Crystals of space group R3m that contain selenium: elastic constant C44, elastic constant C13 and elastic constant C12

For 13 crystals of space group R3m that contain selenium, the table gives the elastic constant C44, elastic constant C13 and elastic constant C12 as calculated with PET-OMAD-S+D3(BJ) using UPET 0.3.1.

```
crystal      C44 (GPa)  C13 (GPa)  C12 (GPa)
InAs3Se3S3          27         32      41.04
Zn5Te2Se2S          22         39      43.78
BiSb3Te2Se4         37         41      28.11
Mo2TeSe2S           29         29      55.79
BiSbTeSe2           41         38      27.35
ScSbSe3             34         30      20.47
Bi2TeSeS            39         36      30.01
ScAsTe2Se           57         48      29.55
MgZnSe2             15         39      43.87
BiSb3Se6            38         38      28.06
Zn7Se3S4            26         46      53.41
Be3CdSe3S           31         51      49.35
Sb2TeSeS            41         31      19.21
```

Crystals with a higher elastic constant C12 tend to have a lower elastic constant C44, though not in every case. Compared with ScSbSe3, ScAsTe2Se has the higher elastic constant C12 (29.55 GPa against 20.47 GPa) and still the higher elastic constant C44 (57 GPa against 34 GPa).